This entry collects density, volume per atom and band gap of 7 crystals that contain antimony. We calculated everything with r2SCAN, using VASP 6.6.1. Keep in mind that these calculations say nothing about whether every crystal here can actually be made. Some exist only on paper.

| crystal | structure | density (g/cm³) | volume per atom (Å³) | band gap (eV) |
|---|---|---|---|---|
| AlGa4Sb5 | R3m | 5.237 | 29.00 | 0.509 |
| PtSb2 | P-3m1 | 10.142 | 23.94 | 0.000 |
| AgSbS2 | Pnma | 5.120 | 23.82 | 1.470 |
| K2Mg2SbAs | Imma | 3.034 | 29.51 | 1.793 |
| KSnSb | P6_3mc | 4.198 | 36.86 | 0.526 |
| Li4Ag2BiSb | P-4m2 | 6.364 | 18.73 | 0.000 |
| Ga3In2SbAs4 | R3m | 5.429 | 26.31 | 0.000 |

There is a general tendency for a larger band gap to come with a lower density. Not every pair follows it. For AgSbS2 the band gap is 1.470 eV and for KSnSb it is 0.526 eV, but the density of AgSbS2 (5.120 g/cm³) is higher than that of KSnSb (4.198 g/cm³).